### Calculated mean nearest-neighbour distance and surface energy of films with (001) faces that contain ruthenium

The following table gathers calculated mean nearest-neighbour distance and surface energy for 10 films with (001) faces that contain ruthenium. The calculations were performed in the unnamed code at the r2SCAN level.

```
crystal        crystal structure    film  mean nearest-neighbour distance (Å)  surface energy (J/m²)
RuWO4(001)               P-42_1m  17.0 Å                                 1.89                   1.79
RuO2(001)                 rutile  15.5 Å                                 1.91                   2.00
ThRu2B2(001)                Fddd   7.5 Å                                 2.19                   2.30
RuS2(001)                   Pa-3   5.6 Å                                 2.20                   1.25
RuP4(001)                    P-1  11.6 Å                                 2.22                   1.54
RuP3(001)                    P-1  10.9 Å                                 2.22                   1.88
NiRuGe2(001)                P2_1  14.2 Å                                 2.39                   1.98
RuSi(001)                  P2_13  11.8 Å                                 2.39                   2.29
Al2Ru(001)                  Fddd   4.4 Å                                 2.55                   1.98
CaRu4Sn6(001)              I-42m   4.9 Å                                 2.77                   1.42
```

At 2.30 J/m², the surface energy of ThRu2B2(001) is the highest in the table, whereas that of RuS2(001), at 1.25 J/m², is the lowest. Within this table, the mean nearest-neighbour distance and the surface energy show no clear relation to one another. ThRu2B2(001) and RuP4(001) have almost the same mean nearest-neighbour distance (2.19 Å and 2.22 Å), but clearly different surface energies: 2.30 J/m² and 1.54 J/m².